For 7 crystals that contain titanium, the volume per atom, band gap and density were computed at the PBE+U level with VASP 6.6.1. The table gives the results. Mean atomic masses are taken from the formulas and do not depend on the calculations.

```
crystal,structure,volume per atom (Å³),band gap (eV),mean atomic mass (u),density (g/cm³)
ZrTi2Si3O12,P1,17.2,4.164,25.73,2.483
TiSi2SnO8,P-4m2,22.0,3.447,29.23,2.202
HfTiPb2O6,P4mm,13.8,2.454,73.68,8.847
Ba3Ti2SnO9,P4/mmm,13.8,1.996,51.36,6.160
TiSiSn2O8,I-4m2,11.8,1.870,36.78,5.169
BaMgZrTiO6,F-43m,13.4,1.336,39.67,4.899
TiWO4,Cmmm,11.3,0.000,49.28,7.258
```

Of all entries, TiSi2SnO8 has the largest volume per atom, 22.0 Å³, and TiWO4 the smallest, 11.3 Å³. The table shows a tendency for the band gap to rise along with the volume per atom. Compare TiSi2SnO8 and ZrTi2Si3O12: the volume per atom is 22.0 Å³ for TiSi2SnO8 and 17.2 Å³ for ZrTi2Si3O12, while the band gap is 3.447 eV and 4.164 eV. Against the tendency, the band gap of TiSi2SnO8 is smaller.